Crystals of space group P-43m that contain arsenic: calculated density, band gap and lattice parameter a

Calculations with r2SCAN in VASP supply the density, band gap and lattice parameter a of the 14 crystals of space group P-43m that contain arsenic gathered in the following table.

```
crystal	density (g/cm³)	band gap (eV)	a (Å)
AlIn3As4	5.2	0.69	5.9947
Cu4SnAs4	6.1	0.00	5.6922
Al4AsN3	3.6	0.00	4.7006
Ga4AsP3	4.5	1.57	5.5028
Mg3As2P4	2.9	0.00	5.8604
Ga4As3N	5.5	0.00	5.3776
Mg3SbAsP4	3.0	0.00	6.0028
GaIn3As4	5.5	0.20	5.9974
AlB3As4	4.7	1.13	5.0394
Ga4AsN3	5.9	0.00	4.8079
Mg3Sb2As4	4.1	0.00	6.3163
Mg3Cu3As4	4.7	0.00	5.8214
Zn3As2P4	4.3	0.00	5.6747
Al4As3N	3.8	0.34	5.3275
```

Of the crystals listed, Mg3Sb2As4 has the largest lattice parameter a, 6.3163 Å, and Al4AsN3 the smallest, 4.7006 Å. In this table the lattice parameter a and the density show no clear relation.